In the table, calculated values of the elastic constant C13, elastic constant C11, mean nearest-neighbour distance and maximum zone-centre phonon frequency without LO shift are given for 17 crystals of four elements. The calculations were performed with MACE at the MACE-MPA-0 level.

| crystal | C13 (GPa) | C11 (GPa) | mean nearest-neighbour distance (Å) | max. phonon at Γ, no LO shift (cm⁻¹) |
|---|---|---|---|---|
| Hg2Sn2Te3Se (P4/mmm) | 24.1 | 63 | 3.06 | 99 |
| CdSnPb2Se4 (R3m) | 38.0 | 66 | 3.00 | 165 |
| MgIn2SbP (P6_3mc) | 37.0 | 61 | 2.77 | 206 |
| MnCoNi3Pt3 (P4mm) | 166.2 | 292 | 2.59 | 234 |
| TaCo3CuW (R3m) | 163.7 | 356 | 2.49 | 368 |
| Ti3Ni3Si2Ge (P-6) | 142.3 | 239 | 2.43 | 380 |
| Al7Co2Ni2Cu4 (P3m1) | 65.5 | 189 | 2.43 | 347 |
| GaIn2As2N (P3m1) | 39.0 | 109 | 2.35 | 486 |
| AlIn2As2N (P3m1) | 46.5 | 116 | 2.34 | 494 |
| CaTiTeO2 (P3m1) | 53.6 | 100 | 2.22 | 517 |
| Ba2TaAsO6 (P4/mmm) | 76.7 | 237 | 2.19 | 650 |
| AlIn5PN5 (P3m1) | 79.9 | 158 | 2.15 | 685 |
| Cr6IrRuN2 (P4/mmm) | 149.0 | 432 | 2.05 | 592 |
| SrTi2PbO6 (I4mm) | 71.9 | 280 | 2.04 | 793 |
| NbPbAsO6 (P312) | 48.0 | 200 | 1.97 | 690 |
| YInCu2O4 (P-3m1) | 87.5 | 155 | 1.95 | 672 |
| TlCuC2O6 (R-3) | 38.2 | 91 | 1.50 | 1296 |

The elastic constant C11 and the elastic constant C13 are found to rise together in most cases. A departure from this tendency is seen for SrTi2PbO6 and YInCu2O4. Although the elastic constant C11 of SrTi2PbO6 (280 GPa) is higher than that of YInCu2O4 (155 GPa), its elastic constant C13 is lower, at 71.9 GPa against 87.5 GPa. A pair with closely matching elastic constants C11 is formed by Ti3Ni3Si2Ge (239 GPa) and Ba2TaAsO6 (237 GPa). Their elastic constants C13 are nevertheless clearly apart, at 142.3 GPa and 76.7 GPa. The possibility of making all of these crystals is not shown by these calculations, and some of the crystals exist only on paper.